Properties of crystals of space group I4mm: density, density of states near the Fermi level and Fermi velocity

Listed here are 7 crystals of space group I4mm with their density, density of states near the Fermi level and Fermi velocity. The values were calculated with LDA, using GPAW 26.7.0.

```
crystal  density (g/cm³)  DOS within 0.2 eV of the Fermi level (states/eV per atom)  mean Fermi velocity (×10⁵ m/s)
TiAlCu              5.61                                                      0.744                           2.959
LaBC                5.11                                                      0.579                           3.165
WSiGe              11.34                                                      0.156                           4.989
TiNiCu              7.81                                                      0.472                           3.574
CeBC                6.02                                                      0.962                           2.325
CuSnO2              6.04                                                      0.532                           3.195
VSiGe               6.39                                                      0.411                           4.910
```

The density is highest for WSiGe and lowest for LaBC, the two values being 11.34 g/cm³ and 5.11 g/cm³. There is a general tendency for the density to be lower in crystals with a higher density of states near the Fermi level. The tendency does not hold for CeBC and LaBC. With a density of states near the Fermi level of 0.962 states/eV per atom, CeBC exceeds LaBC (0.579 states/eV per atom), while its density of 6.02 g/cm³ is higher than the 5.11 g/cm³ of LaBC.